Here we compare 7 films with (11-20) faces. For each one the table gives the work function and density of states near the Fermi level. The values come from PW91 calculations in VASP. Before these calculations we relax all structures with PBEsol.

| crystal | crystal structure | film | work function (eV) | DOS within 0.2 eV of the Fermi level (states/eV per atom) |
|---|---|---|---|---|
| WP(11-20) | WC type | 8.0 Å | 4.71 | 0.714 |
| NiGe(11-20) | R-3m | 9.8 Å | 4.64 | 0.581 |
| NbMnAs2(11-20) | P-3m1 | 6.8 Å | 4.54 | 0.912 |
| CoCu(11-20) | WC type | 8.6 Å | 4.52 | 1.084 |
| TaN(11-20) | WC type | 7.3 Å | 4.47 | 0.528 |
| TaNbC2(11-20) | P-6m2 | 6.1 Å | 3.82 | 0.459 |
| CaSi2(11-20) | R-3m | 7.7 Å | 3.54 | 0.307 |

As a rule, a higher density of states near the Fermi level comes with a larger work function. The rule is a tendency, not a law. WP(11-20) has a density of states near the Fermi level of 0.714 states/eV per atom and a work function of 4.71 eV. CoCu(11-20) has a higher density of states near the Fermi level, 1.084 states/eV per atom. Its work function, 4.52 eV, is nonetheless smaller. This pair goes against the trend. The work function ranges from 3.54 eV for CaSi2(11-20) to 4.71 eV for WP(11-20).